We run PBEsol calculations in VASP on 15 crystals that contain palladium and collect their mean nearest-neighbour distance and density in the table below. Unlike the other columns, the mean atomic mass follows from the formula rather than from the calculations.

```
crystal	structure	mean nearest-neighbour distance (Å)	density (g/cm³)	mean atomic mass (u)
Co2Pd	I4/mcm	2.26	9.5	75
CoNi5PdIrSi8	Pm	2.28	7.3	55
PdSiC	half-Heusler	2.33	6.2	49
CoNiPd2Si8	Pmmm	2.35	5.4	46
NiPdGe	P6_3/mmc	2.47	10.1	79
Ni3Pd	Cu3Au type	2.54	10.2	71
PdSiAs	half-Heusler	2.57	6.7	70
EuPd2Si2	I4/mmm	2.57	8.1	84
Al2PdPt	P4/mmm	2.64	10.4	89
PdIr	Pmmn	2.66	17.4	149
PdTe2	Pa-3	2.72	8.4	121
InPd2	Pnma	2.72	11.2	109
AuPd2Sn	P3m1	2.73	12.6	132
In4AuPd3	P3m1	2.74	10.7	122
AgPd2Sn	P4/mmm	2.81	11.2	110
```

The mean nearest-neighbour distance runs from 2.26 Å for Co2Pd up to 2.81 Å for AgPd2Sn. If we compare any two crystals, the one with the larger mean nearest-neighbour distance most often has the higher mean atomic mass as well.

Not every pair follows it. AgPd2Sn has a mean nearest-neighbour distance of 2.81 Å and PdIr one of 2.66 Å, but the mean atomic mass of AgPd2Sn is 110 u, which is lower than the 149 u of PdIr. For Al2PdPt we find a mean nearest-neighbour distance of 2.64 Å and a mean atomic mass of 89 u. For PdIr the mean nearest-neighbour distance is about the same, 2.66 Å, but the mean atomic mass is clearly different, 149 u.